The work function and density of states near the Fermi level shown here for 12 films with (111) faces that contain platinum are calculated values. GPAW was used, with PBE as the method.

```
crystal       crystal structure                     film  work function (eV)  DOS within 0.2 eV of the Fermi level (states/eV per atom)
Pt(111)                     fcc                    4.6 Å                 5.6                                                        2.3
PtRh(111)                     –   9 Å, Rh at the surface                 5.2                                                        2.0
PtRu(111)                     –   9 Å, Ru at the surface                 5.3                                                        1.7
AlNi6Pt(111)                  –   8 Å, Al at the surface                 5.0                                                        1.4
MnNi6Pt(111)                  –   8 Å, Mn at the surface                 4.9                                                        1.3
AgPt2(111)                    –   7 Å, Pt at the surface                 5.9                                                        1.2
Cu2Pt3(111)                   –  12 Å, Cu at the surface                 4.6                                                        1.1
ScAlPt6(111)                  –   9 Å, Al at the surface                 5.0                                                        0.9
LaScPt6(111)                  –   9 Å, La at the surface                 3.0                                                        0.9
Al2Pt3(111)                   –  12 Å, Al at the surface                 4.6                                                        0.6
PtSn2(111)             fluorite                   15.1 Å                 4.0                                                        0.5
Cu3Pt(111)           Cu3Au type                    8.6 Å                 4.9                                                        0.4
```

For AgPt2(111), a work function of 5.9 eV is calculated, which is the largest in the table. The smallest work function is that of LaScPt6(111), 3.0 eV. In general, the work function is larger where the density of states near the Fermi level is higher. An exception is found for LaScPt6(111) and Cu3Pt(111): the density of states near the Fermi level of LaScPt6(111) is higher (0.9 states/eV per atom against 0.4 states/eV per atom), yet its work function is smaller (3.0 eV against 4.9 eV).